Here are 14 crystals that contain platinum. Their Poisson's ratio, formation energy and shear modulus were calculated with PET-OMat-S in UPET.

```
crystal	structure	Poisson's ratio	formation energy (eV/atom)	shear modulus (GPa)
NiPd3PtSi5	P4mm	0.47	-0.26	11
SrAlPt	P-6m2	0.38	-0.80	15
HgPdPtTe3	C2/m	0.34	-0.35	18
AlPtPb	Imma	0.40	-0.32	20
YSc3Pt4Bi4	P-43m	0.28	-0.92	45
PdPtSi	Pm	0.38	-0.69	49
ZrTi6PtSi8	Pm	0.30	-0.69	65
Fe3NiPt2	C2/m	0.32	-0.10	74
MnFePt6	Fm-3m	0.33	-0.29	76
Ta8Ni3Pt	Ibam	0.33	-0.29	79
Ce2Pt3Ru3B4	P6/mmm	0.32	-0.52	84
Mn2Ni5Pt	Pmmm	0.28	-0.18	92
MnFeNi5Pt	Immm	0.28	-0.16	92
Fe2NiPt	Cmmm	0.27	-0.14	96
```

The Poisson's ratio and the shear modulus tend to move in opposite directions: higher Poisson's ratio, lower shear modulus. One exception is Ta8Ni3Pt. Its Poisson's ratio is higher than that of YSc3Pt4Bi4 (0.33 vs 0.28), but its shear modulus is higher (79 GPa vs 45 GPa). Fe2NiPt has the highest shear modulus (96 GPa), NiPd3PtSi5 the lowest (11 GPa). Mean shear modulus: 26 GPa for the 3 crystals that contain palladium, 67 GPa for the others. Keep in mind that this type of calculation doesn't establish that every crystal listed can be made. Some are hypothetical.